Here we turn to 12 crystals of space group R3m. Their maximum zone-centre phonon frequency without LO shift and minimum optical phonon frequency, as calculated with rVV10 in VASP 6.6.1, are listed in the table that follows. We should add that the mean atomic mass does not come from the calculations, since it is fixed by the chemical formula alone.

| crystal | max. phonon at Γ, no LO shift (cm⁻¹) | min. optical phonon at Γ (cm⁻¹) | mean atomic mass (u) |
|---|---|---|---|
| GeSb2Te4 | 172 | 32.0 | 118.1 |
| InSe | 211 | 38.0 | 96.9 |
| NbTe2 | 223 | 91.7 | 116.0 |
| GeSb2Te2S2 | 223 | 37.1 | 90.8 |
| WTe2 | 226 | 115.2 | 146.3 |
| MoTe2 | 268 | 111.0 | 117.0 |
| GaSe | 287 | 54.8 | 74.3 |
| MoSe2 | 326 | 157.2 | 84.6 |
| Al2SbAs | 340 | 58.3 | 62.7 |
| Si2GeSn | 363 | 60.5 | 61.9 |
| WS2 | 411 | 280.2 | 82.7 |
| MoS2 | 441 | 269.9 | 53.4 |

In the table, MoS2 has the highest maximum zone-centre phonon frequency without LO shift and GeSb2Te4 the lowest, with values of 441 cm⁻¹ and 172 cm⁻¹ respectively. On the whole, crystals with a higher mean atomic mass tend to have a lower maximum zone-centre phonon frequency without LO shift, although the trend is not without exceptions. Looking closely, WTe2 and InSe do not fit the pattern. The mean atomic mass is 146.3 u for WTe2 and 96.9 u for InSe, while the maximum zone-centre phonon frequency without LO shift is 226 cm⁻¹ for WTe2 and 211 cm⁻¹ for InSe, so the maximum zone-centre phonon frequency without LO shift of WTe2 is higher. Splitting the table into the 5 crystals that contain tellurium and those that do not, we find mean values of the maximum zone-centre phonon frequency without LO shift of 222 cm⁻¹ and 340 cm⁻¹ respectively.